**Results for crystals that contain arsenic: density of states near the Fermi level and volume per atom**

Below: density of states near the Fermi level and volume per atom for 17 crystals that contain arsenic, as calculated with PBEsol in GPAW. The column for mean atomic mass came from the chemical formula alone, not from any calculation.

| crystal | structure | DOS within 0.2 eV of the Fermi level (states/eV per atom) | volume per atom (Å³) | mean atomic mass (u) |
|---|---|---|---|---|
| ZnCoSi2As2 | R3m | 0.45 | 16.0 | 55 |
| Ti2AlAs3 | P-6m2 | 0.47 | 17.4 | 58 |
| CaFe2As2 | I4/mmm | 0.50 | 15.9 | 60 |
| ZnGeAsP | R3m | 0.08 | 21.2 | 61 |
| VCrAs2 | P-3m1 | 0.71 | 15.4 | 63 |
| NbAsP | C2/m | 0.13 | 16.5 | 66 |
| ScTaAl2As2 | F222 | 0.44 | 16.7 | 72 |
| ZnAgAs | half-Heusler | 0.13 | 19.0 | 83 |
| TaNb3As2P2 | Cm | 0.17 | 16.3 | 84 |
| Cd4As2S | P3m1 | 0.09 | 28.4 | 90 |
| CdRuAs2 | R3m | 0.83 | 23.0 | 91 |
| Ru6GeAs | R-3m | 1.16 | 13.8 | 94 |
| Zn2Pb2As3P | C2 | 0.05 | 25.5 | 100 |
| Ni2BiAs | P-6m2 | 0.61 | 16.4 | 100 |
| CaCd2BiAs | P3m1 | 0.05 | 26.5 | 110 |
| TaAs2 | P6_222 | 0.53 | 16.4 | 110 |
| CsZn4Bi2As | P4/mmm | 0.28 | 26.5 | 111 |

A larger volume per atom tended to go with a lower density of states near the Fermi level in this table. One case ran the other way: CdRuAs2, with the larger volume per atom (23.0 Å³ against 16.3 Å³ for TaNb3As2P2), had a density of states near the Fermi level of 0.83 states/eV per atom, higher than the 0.17 states/eV per atom of TaNb3As2P2. The volume per atom ranged from 13.8 Å³ for Ru6GeAs up to 28.4 Å³ for Cd4As2S. For the 3 crystals that contain cadmium, the mean volume per atom came to 26.0 Å³. For the remaining crystals it came to 18.1 Å³. The volume per atom of NbAsP (16.5 Å³) was close to that of Ni2BiAs (16.4 Å³). Their density of states near the Fermi level still differed clearly, at 0.13 states/eV per atom against 0.61 states/eV per atom.